Using PET-OMat-S in UPET, we calculated the change in volume per atom, distance to the site's neighbours and substitution energy of 12 point defects in crystals that contain silicon, and the results are listed below.

| crystal | crystal structure | defect | change in volume (%) | mean distance to neighbours (Å) | substitution energy (eV) |
|---|---|---|---|---|---|
| Co3IrSi4 | R3 | Au-doped, cell of 32 atoms | 1.13 | 2.656 | 2.659 |
| Be4NiSi | F-43m | Ge-doped, cell of 24 atoms | 6.18 | 2.225 | 2.564 |
| WMoSi3Ge | P4mm | In-doped, cell of 24 atoms | 2.15 | 2.759 | 1.472 |
| HfCo2Si2 | I4/mmm | As-doped, cell of 25 atoms | 0.75 | 2.308 | 0.728 |
| NiPdSi2 | Pmn2_1 | In-doped, cell of 32 atoms | 2.15 | 2.688 | 0.677 |
| TiCoNiSi6 | P3m1 | Fe-doped, cell of 36 atoms | 0.13 | 2.307 | 0.356 |
| CoPtSi2 | Pmc2_1 | Fe-doped, cell of 32 atoms | 0.02 | 2.528 | 0.284 |
| Sc4Ir7Si6 | Im-3m | Hf-doped, cell of 34 atoms | −0.01 | 2.878 | 0.086 |
| La2CuAgSi2 | P-6m2 | In-doped, cell of 24 atoms | 0.99 | 2.563 | −0.124 |
| Si4GeSn3 | P2 | As-doped, cell of 32 atoms | −1.30 | 2.585 | −0.235 |
| Si4Ge2SnC3 | P3m1 | N-doped, cell of 30 atoms | 0.15 | 1.840 | −0.482 |
| WSiGe | P4/mmm | Al-doped, cell of 24 atoms | −0.16 | 2.687 | −0.514 |

The table spans distance to the site's neighbours values from 1.840 Å for N-doped Si4Ge2SnC3 up to 2.878 Å for Hf-doped Sc4Ir7Si6. There is no obvious link between change in volume per atom and distance to the site's neighbours among these crystals. Every defect is neutral. The energies count atoms as exchanged with the pure elements.